**Table of heat capacity at 300 K and density of states at the Fermi level for elemental crystals**

The following table collects the calculated heat capacity at 300 K and density of states at the Fermi level of 13 elemental crystals. The calculations were carried out in Quantum ESPRESSO at the PBEsol level.

```
crystal   isobaric heat capacity at 300 K (J/(K·mol of atoms))  DOS at the Fermi level (states/eV per atom)
Pd (fcc)                                                 25.60                                         2.41
Pt (fcc)                                                 25.76                                         1.94
Ti (fcc)                                                 25.04                                         1.65
Nb (bcc)                                                 25.08                                         1.46
Ta (bcc)                                                 25.40                                         1.27
Rh (fcc)                                                 24.69                                         1.26
Ru (fcc)                                                 24.67                                         1.05
Mo (bcc)                                                 23.77                                         0.58
Al (fcc)                                                 23.80                                         0.41
Cu (fcc)                                                 24.16                                         0.30
Au (bcc)                                                 25.63                                         0.29
Au (fcc)                                                 25.69                                         0.28
Ag (fcc)                                                 25.30                                         0.26
```

The heat capacity at 300 K ranges from 23.77 J/(K·mol of atoms) for Mo to 25.76 J/(K·mol of atoms) for Pt. No systematic dependence of the heat capacity at 300 K on the density of states at the Fermi level can be discerned among the crystals listed.